Covered here: 13 point defects in crystals that contain silver, each with its outward shift of the neighbours, defect formation energy, maximum shift of a host atom and density of states near the Fermi level as calculated by PBEsol in the unnamed plane-wave code.

| crystal | crystal structure | defect | mean outward shift of neighbours (Å) | defect formation energy (eV) | max. shift of a host atom (Å) | DOS within 0.4 eV of the Fermi level (states/eV per atom) |
|---|---|---|---|---|---|---|
| In2Ag9Sn | Cmmm | In vacancy, cell of 23 atoms | −0.049 | 1.121 | 0.08 | 0.31 |
| Al2CoAg | P4/mmm | Co-on-Ag antisite, cell of 32 atoms | −0.064 | −0.085 | 0.08 | 0.42 |
| NiAg2Sn | P4/nmm | Ag vacancy (13-fold site), cell of 31 atoms | −0.048 | 0.608 | 0.09 | 0.49 |
| ScAgGe | P-62m | Ag-on-Ge antisite (next to 3 Ag and 6 Sc), cell of 27 atoms | 0.039 | 2.143 | 0.09 | 0.41 |
| ZnCuAgPt | Pmm2 | Zn vacancy, cell of 31 atoms | −0.031 | 1.379 | 0.09 | 0.35 |
| Cu2Ag10Sn3Sb | Pm | Ag vacancy (site 6 of 10), cell of 31 atoms | −0.038 | 0.441 | 0.12 | 0.28 |
| Ta2AgSb3 | P-4m2 | Ag vacancy, cell of 23 atoms | −0.067 | 0.492 | 0.13 | 0.56 |
| In4CuAg | I422 | Cu-on-In antisite, cell of 24 atoms | −0.042 | 0.787 | 0.13 | 0.40 |
| Ca2In8Ag | P4/mmm | Ag vacancy, cell of 43 atoms | −0.161 | 0.421 | 0.16 | 0.45 |
| AlCoAg | I4mm | Al vacancy, cell of 26 atoms | −0.351 | 2.449 | 0.37 | 0.70 |
| Ag3BiTe4 | C2/m | Bi-on-Ag antisite (site 2 of 2), cell of 24 atoms | 0.140 | −0.503 | 0.39 | 0.40 |
| CsAgF3 | I4/mcm | Ag vacancy, cell of 29 atoms | 0.266 | 1.384 | 0.45 | 0.24 |
| Ag4SnBi | F-43m | Sn vacancy, cell of 23 atoms | −0.033 | 0.843 | 0.49 | 0.35 |

Sorting by density of states near the Fermi level shows a tendency: the higher the density of states near the Fermi level, the smaller the outward shift of the neighbours, with some departures. The Ag-on-Ge antisite in ScAgGe and the In vacancy in In2Ag9Sn run against this tendency: the Ag-on-Ge antisite in ScAgGe has the higher density of states near the Fermi level of the two (0.41 states/eV per atom against 0.31 states/eV per atom), yet its outward shift of the neighbours is larger (0.039 Å against −0.049 Å). Values of density of states near the Fermi level range from 0.24 states/eV per atom for the Ag vacancy in CsAgF3 up to 0.70 states/eV per atom for the Al vacancy in AlCoAg.

All defects are neutral. Their energies refer to atoms exchanged with the pure elements.